For 6 point defects in crystals that contain arsenic, outward shift of the neighbours, density of states near the Fermi level and defect formation energy were calculated with PBE using VASP 6.6.1. The results are given below.

<table>
<tr><th>crystal</th><th>crystal structure</th><th>defect</th><th>mean outward shift of neighbours (Å)</th><th>DOS within 0.4 eV of the Fermi level (states/eV per atom)</th><th>defect formation energy (eV)</th></tr>
<tr><td>In2SbAs</td><td>R-3m</td><td>In vacancy, cell of 27 atoms</td><td>−0.26</td><td>0.46</td><td>0.5</td></tr>
<tr><td>Na2Re2AsP</td><td>P4mm</td><td>Re vacancy, +3% biaxial strain in the (001) plane, cell of 23 atoms</td><td>−0.01</td><td>0.54</td><td>−0.3</td></tr>
<tr><td>SrPd2As2</td><td>P4/nmm</td><td>Pd-on-As antisite (5-fold site), cell of 30 atoms</td><td>0.25</td><td>0.49</td><td>1.4</td></tr>
<tr><td>AlGa4Sb3As2</td><td>R3m</td><td>Al-on-Sb antisite (site 3 of 3), cell of 30 atoms</td><td>−0.13</td><td>0.19</td><td>1.5</td></tr>
<tr><td>La2AlCo2As</td><td>P4mm</td><td>Al vacancy, cell of 23 atoms</td><td>0.08</td><td>0.94</td><td>2.4</td></tr>
<tr><td>CoAgAs4</td><td>P2_1/c</td><td>Co vacancy, cell of 23 atoms</td><td>−0.22</td><td>0.44</td><td>1.7</td></tr>
</table>

The highest defect formation energy in the table belongs to the Al vacancy in La2AlCo2As (2.4 eV), the lowest to the Re vacancy in Na2Re2AsP (−0.3 eV). Defect formation energy and outward shift of the neighbours do not follow each other in any evident way here. The defects are neutral. Their energies refer to atoms exchanged with the pure elements.